Crystals of space group P-3m1 that contain sulfur compared by effective hole mass and band gap

For 15 crystals of space group P-3m1 that contain sulfur, the table gives the effective hole mass and band gap as calculated with rev-vdW-DF2 in VASP.

```json
[
  {"crystal": "ZrSnS4", "hole mass (mₑ)": 0.75, "band gap (eV)": 0.792},
  {"crystal": "Ge2Sb2S5", "hole mass (mₑ)": 0.36, "band gap (eV)": 0.379},
  {"crystal": "Mg2Al2Te2S3", "hole mass (mₑ)": 0.34, "band gap (eV)": 2.068},
  {"crystal": "ZrSn3Se4S4", "hole mass (mₑ)": 0.60, "band gap (eV)": 0.502},
  {"crystal": "PtSn2Se2S4", "hole mass (mₑ)": 1.08, "band gap (eV)": 0.304},
  {"crystal": "GeSnS4", "hole mass (mₑ)": 0.91, "band gap (eV)": 0.546},
  {"crystal": "ZrSn2S6", "hole mass (mₑ)": 0.85, "band gap (eV)": 0.904},
  {"crystal": "HfSnS4", "hole mass (mₑ)": 0.80, "band gap (eV)": 0.913},
  {"crystal": "ZrHf2S6", "hole mass (mₑ)": 0.70, "band gap (eV)": 0.794},
  {"crystal": "In2Ge2S5", "hole mass (mₑ)": 0.73, "band gap (eV)": 0.464},
  {"crystal": "PtSnS4", "hole mass (mₑ)": 1.15, "band gap (eV)": 0.579},
  {"crystal": "Sc2Ge2S5", "hole mass (mₑ)": 0.55, "band gap (eV)": 0.944},
  {"crystal": "CdZnS2", "hole mass (mₑ)": 1.15, "band gap (eV)": 1.232},
  {"crystal": "TiSnS4", "hole mass (mₑ)": 0.76, "band gap (eV)": 0.328},
  {"crystal": "PtSn4S10", "hole mass (mₑ)": 2.08, "band gap (eV)": 0.608}
]
```

Here the band gap gives no clear guide to the effective hole mass. The series TiSnS4 0.328 eV, ZrSnS4 0.792 eV, HfSnS4 0.913 eV changes one element down a group, and the band gap grows with each step.